## Films with (11-20) faces: calculated electron affinity, band gap and ionisation energy

The table lists the electron affinity, band gap and ionisation energy of 14 films with (11-20) faces, calculated with LDA in GPAW 26.7.0. Structures relaxed previously with r2SCAN were used for these calculations.

```
crystal            crystal structure              film  electron affinity (eV)  band gap (eV)  ionisation energy (eV)
Si(11-20)                        R-3  16.4 Å, H-capped                    4.20            0.3                     4.5
YTlS2(11-20)                    R-3m             5.9 Å                    3.64            0.9                     4.5
Ca3SeS2(11-20)                 P-6m2             8.0 Å                    2.73            2.1                     4.9
AlGa2SbAs2(11-20)               P3m1            10.3 Å                    4.45            0.6                     5.1
AlSb(11-20)                 wurtzite            13.0 Å                    4.08            1.0                     5.1
MgZnO2(11-20)                  P-6m2             7.0 Å                    3.88            1.3                     5.2
AlBN2(11-20)                    P3m1             5.7 Å                    2.99            2.4                     5.4
Hg2TeS(11-20)                    R3m             8.8 Å                    4.73            0.7                     5.4
MgCd2Te2Se(11-20)               P3m1             8.9 Å                    4.14            1.6                     5.7
ZnCdTe2(11-20)                  P3m1             4.4 Å                    3.50            2.3                     5.8
Zn2TeSe(11-20)                  P3m1             4.2 Å                    3.12            2.9                     6.0
MgO(11-20)                  wurtzite             9.9 Å                    2.94            3.1                     6.0
AlP(11-20)                  wurtzite             7.7 Å                    4.12            1.9                     6.0
Zn2BeS3(11-20)                  P3m1             3.7 Å                    3.32            3.3                     6.6
```

The ionisation energy and the band gap tend to rise together, with a higher ionisation energy usually accompanied by a larger band gap. The tendency does not hold for Hg2TeS(11-20) compared with Ca3SeS2(11-20). With ionisation energy values of 5.4 eV and 4.9 eV, their band gaps are 0.7 eV and 2.1 eV, so the band gap of Hg2TeS(11-20) is smaller. Among the 4 crystals that contain zinc, the ionisation energy averages 5.9 eV, against 5.3 eV among the others.